So we have 15 films with (100) faces. For each, the table shows the density of states near the Fermi level and work function, calculated with PBEsol. The code was SIESTA. We didn't relax the structures in this step. They'd been relaxed with r2SCAN before.

| crystal | crystal structure | film | DOS within 0.2 eV of the Fermi level (states/eV per atom) | work function (eV) |
|---|---|---|---|---|
| YScSb(100) | P4/nmm | 8.6 Å | 1.2 | 2.889 |
| TaW(100) | Cmmm | 8.0 Å | 1.0 | 3.361 |
| WMo(100) | C2/m | 4.4 Å | 1.0 | 4.341 |
| Ti2NiPtSi2(100) | Pmn2_1 | 3.7 Å | 0.8 | 4.232 |
| Pd4S(100) | P-42_1c | 7.7 Å | 0.7 | 4.944 |
| Al2CoNi(100) | P2_1 | 13.7 Å | 0.7 | 4.424 |
| Nb2CN(100) | Imm2 | 8.9 Å | 0.6 | 3.676 |
| HfNi2Si2(100) | I4/mmm | 3.7 Å | 0.6 | 4.266 |
| BaPtSi3(100) | I4mm | 6.6 Å | 0.5 | 3.352 |
| HfNiGe2(100) | Pmn2_1 | 5.8 Å | 0.5 | 4.096 |
| HfSi(100) | Pnma | 13.7 Å | 0.5 | 2.432 |
| SrCu2Sb2(100) | P4/nmm | 4.5 Å | 0.4 | 3.757 |
| CrP2(100) | C2/m | 14.1 Å | 0.4 | 4.664 |
| Ti3MoSi2C6(100) | C2 | 14.5 Å | 0.3 | 3.724 |
| Cu2GeSe3(100) | Imm2 | 7.9 Å | 0.1 | 5.077 |

In this set of crystals, the density of states near the Fermi level and the work function don't show a clear connection. For the density of states near the Fermi level, the two ends are YScSb(100) at 1.2 states/eV per atom and Cu2GeSe3(100) at 0.1 states/eV per atom.